## Computed outward shift of the neighbours, gap between filled and empty levels and maximum shift of a host atom of point defects in crystals that contain magnesium

I ran LDA calculations in CP2K 2026.2 for 16 point defects in crystals that contain magnesium, and the table gives the outward shift of the neighbours, gap between filled and empty levels and maximum shift of a host atom that came out of them.

```json
[
  {"crystal": "MgZnF4", "crystal structure": "Cmmm", "defect": "Zn-on-Mg antisite, cell of 24 atoms", "mean outward shift of neighbours (Å)": 0.021, "gap between filled and empty levels (eV)": 4.18, "max. shift of a host atom (Å)": 0.03},
  {"crystal": "MgAlGaO4", "crystal structure": "R3m", "defect": "Al-on-Ga antisite, cell of 28 atoms", "mean outward shift of neighbours (Å)": -0.056, "gap between filled and empty levels (eV)": 3.08, "max. shift of a host atom (Å)": 0.06},
  {"crystal": "Mg5ZnO6", "crystal structure": "P2/m", "defect": "O vacancy (site 3 of 4), cell of 23 atoms", "mean outward shift of neighbours (Å)": -0.035, "gap between filled and empty levels (eV)": 2.21, "max. shift of a host atom (Å)": 0.23},
  {"crystal": "Mg4ZnCdO6", "crystal structure": "P2/m", "defect": "O vacancy (site 2 of 4), cell of 23 atoms", "mean outward shift of neighbours (Å)": -0.038, "gap between filled and empty levels (eV)": 1.79, "max. shift of a host atom (Å)": 0.29},
  {"crystal": "MgZn2S3", "crystal structure": "P3m1", "defect": "S vacancy (next to 4 Zn), cell of 23 atoms", "mean outward shift of neighbours (Å)": -0.206, "gap between filled and empty levels (eV)": 1.51, "max. shift of a host atom (Å)": 0.63},
  {"crystal": "MgSnO2", "crystal structure": "Pm", "defect": "Mg-on-Sn antisite (site 1 of 3), cell of 24 atoms", "mean outward shift of neighbours (Å)": 0.030, "gap between filled and empty levels (eV)": 1.26, "max. shift of a host atom (Å)": 0.34},
  {"crystal": "MgCdSeS", "crystal structure": "R3m", "defect": "S-on-Se antisite, cell of 28 atoms", "mean outward shift of neighbours (Å)": -0.083, "gap between filled and empty levels (eV)": 1.20, "max. shift of a host atom (Å)": 0.10},
  {"crystal": "MgZnCd3Te5", "crystal structure": "R3m", "defect": "Te vacancy (next to 3 Cd and 1 Mg), cell of 29 atoms", "mean outward shift of neighbours (Å)": -0.383, "gap between filled and empty levels (eV)": 0.97, "max. shift of a host atom (Å)": 0.85},
  {"crystal": "MgSn3O4", "crystal structure": "I4mm", "defect": "Sn-on-Mg antisite, cell of 32 atoms", "mean outward shift of neighbours (Å)": -0.036, "gap between filled and empty levels (eV)": 0.92, "max. shift of a host atom (Å)": 0.05},
  {"crystal": "Mg4SiGe", "crystal structure": "P4/mmm", "defect": "Ge-on-Si antisite, cell of 24 atoms", "mean outward shift of neighbours (Å)": 0.000, "gap between filled and empty levels (eV)": 0.27, "max. shift of a host atom (Å)": 0.00},
  {"crystal": "Mg4Te3Se", "crystal structure": "P3m1", "defect": "Mg vacancy (site 2 of 4), −1% biaxial strain in the (0001) plane, cell of 31 atoms", "mean outward shift of neighbours (Å)": -0.323, "gap between filled and empty levels (eV)": 0.00, "max. shift of a host atom (Å)": 0.39},
  {"crystal": "MgZn2Cd2Te5", "crystal structure": "R3m", "defect": "Zn vacancy (site 1 of 2), cell of 29 atoms", "mean outward shift of neighbours (Å)": -0.122, "gap between filled and empty levels (eV)": 0.00, "max. shift of a host atom (Å)": 0.31},
  {"crystal": "MgIn2S4", "crystal structure": "spinel", "defect": "In-on-Mg antisite, cell of 28 atoms", "mean outward shift of neighbours (Å)": 0.018, "gap between filled and empty levels (eV)": 0.00, "max. shift of a host atom (Å)": 0.05},
  {"crystal": "Mg5ZnCdSe7", "crystal structure": "Imm2", "defect": "Mg vacancy (site 3 of 5), cell of 27 atoms", "mean outward shift of neighbours (Å)": 0.049, "gap between filled and empty levels (eV)": 0.00, "max. shift of a host atom (Å)": 0.29},
  {"crystal": "MgScSe2I", "crystal structure": "I-4m2", "defect": "I vacancy, cell of 24 atoms", "mean outward shift of neighbours (Å)": 0.175, "gap between filled and empty levels (eV)": 0.00, "max. shift of a host atom (Å)": 0.26},
  {"crystal": "MgSc2S4", "crystal structure": "spinel", "defect": "Mg vacancy, cell of 27 atoms", "mean outward shift of neighbours (Å)": -0.027, "gap between filled and empty levels (eV)": 0.00, "max. shift of a host atom (Å)": 0.06}
]
```

There is no clear tendency linking the gaps between filled and empty levels and the outward shifts of the neighbours of these crystals. Of the crystals in the table, 5 contain oxygen. Their mean gap between filled and empty levels is 1.85 eV, while the others average 0.74 eV.